Basal-plane Drude plasma energy and volume per atom of crystals that contain copper

Calculations with PBEsol in the unnamed plane-wave code give the basal-plane Drude plasma energy and volume per atom of the 19 crystals that contain copper shown in the table.

| crystal | structure | basal-plane Drude plasma energy (eV) | volume per atom (Å³) |
|---|---|---|---|
| La2CdCu | P4/mmm | 4.25 | 25.723 |
| CuPdSnSb | P3m1 | 7.39 | 19.238 |
| CuAgSn | R-3m | 7.20 | 18.791 |
| Cu2SnSb | P-6m2 | 7.58 | 18.610 |
| ZrTaCu2 | P-6m2 | 4.40 | 15.798 |
| AlCu2Ag | P-6m2 | 8.42 | 15.743 |
| CuAu2 | I4/mcm | 7.55 | 15.398 |
| CuPt4Ir | I422 | 2.76 | 14.988 |
| Al4CuRh | I422 | 6.75 | 14.865 |
| Ti2CuW | P4/mmm | 4.87 | 14.824 |
| CuPt | NiAs type | 5.16 | 14.816 |
| Al3CoCu | P3m1 | 5.11 | 13.819 |
| Cu3Sn | I4/mmm | 7.79 | 13.782 |
| Al2CuPt | P4/mmm | 7.17 | 13.661 |
| TiAlCu2 | P4mm | 4.44 | 13.402 |
| AlCu2 | P4/nmm | 9.70 | 13.170 |
| Cu2Ir | I4/mmm | 7.58 | 12.394 |
| Cu3Ge | I4/mmm | 7.48 | 12.223 |
| NbCo2Cu | P4/mmm | 2.67 | 12.207 |

Plotting the basal-plane Drude plasma energy against the volume per atom for these entries gives no recognizable trend. The largest volume per atom in the table belongs to La2CdCu, with 25.723 Å³. The smallest belongs to NbCo2Cu, with 12.207 Å³. Although the volume per atom of ZrTaCu2 (15.798 Å³) nearly equals that of AlCu2Ag (15.743 Å³), the basal-plane Drude plasma energy differs clearly, 4.40 eV for ZrTaCu2 and 8.42 eV for AlCu2Ag.